Computed minimum direct gap and effective electron mass for crystals that contain oxygen

This table collects the minimum direct gap and effective electron mass of 11 crystals that contain oxygen. Each value was calculated in VASP with PBEsol.

\begin{tabular}{lrr}
\hline
crystal & minimum direct gap (eV) & electron mass (mₑ) \\
\hline
VPO5 (C2/c) & 1.3 & 0.921 \\
SrCO3 (R-3c) & 4.8 & 0.721 \\
La2ScAlO6 (Pm) & 3.8 & 0.627 \\
LaSbO4 (Pbcn) & 3.1 & 0.548 \\
Li2MgGeO4 (C2/m) & 3.5 & 0.419 \\
Mg4HfSnO8 (C2/m) & 3.1 & 0.355 \\
Mg4CdO5 (Immm) & 2.8 & 0.313 \\
Mg3ZnSn2O8 (R-3m) & 1.2 & 0.238 \\
Cd4SiSnO8 (I-4) & 1.0 & 0.219 \\
GeSn3O8 (Pmmm) & 0.7 & 0.175 \\
ZnSnO3 (I4/mcm) & 0.6 & 0.133 \\
\hline
\end{tabular}

Among these crystals, SrCO3 has the largest minimum direct gap, at 4.8 eV, and ZnSnO3 the smallest, at 0.6 eV. In general, a larger effective electron mass goes with a larger minimum direct gap, although the trend is not strict.

VPO5 and Li2MgGeO4 run against this tendency. VPO5 has the larger effective electron mass of the two (0.921 mₑ and 0.419 mₑ), while its minimum direct gap is smaller (1.3 eV and 3.5 eV). A mean minimum direct gap of 1.3 eV is found for the 5 crystals that contain tin, compared with 3.2 eV for the rest.